Densities of states near the Fermi level of crystals of three elements

I calculated the densities of states near the Fermi level of 15 crystals of three elements with PBEsol+SOC, using GPAW, and the values are collected in the table below. The structures themselves come from an earlier relaxation with PBEsol. The column with the mean atomic mass is taken from the formula, not from the calculations.

| crystal | mean atomic mass (u) | DOS within 0.2 eV of the Fermi level (states/eV per atom) |
|---|---|---|
| TaCo2Ir (P4/mmm) | 123 | 0.804 |
| AlSbP2 (P-4m2) | 53 | 0.382 |
| NbWO4 (Cmmm) | 57 | 0.491 |
| Zr2CN (P-3m1) | 52 | 0.340 |
| Si3Ge4Sn (P3m1) | 62 | 0.045 |
| Zr2PC (P-3m1) | 56 | 0.587 |
| PtGe3S4 (Pmmm) | 68 | 0.346 |
| Ag2AuSn2 (Aea2) | 130 | 0.309 |
| WMoN (I4_1md) | 98 | 0.630 |
| TaNbC2 (P-6m2) | 74 | 0.435 |
| Ca3SiN (Pm-3m) | 32 | 0.758 |
| Al3InP4 (Pm-3m) | 40 | 0.443 |
| Si6SnC (R3m) | 37 | 0.107 |
| Ag2AuSb2 (Aea2) | 131 | 0.318 |
| Ca3GeN (Pm-3m) | 41 | 0.742 |

The density of states near the Fermi level ranges from 0.045 states/eV per atom for Si3Ge4Sn up to 0.804 states/eV per atom for TaCo2Ir. As far as I can tell, knowing the mean atomic mass of a crystal in this set tells you little about its density of states near the Fermi level.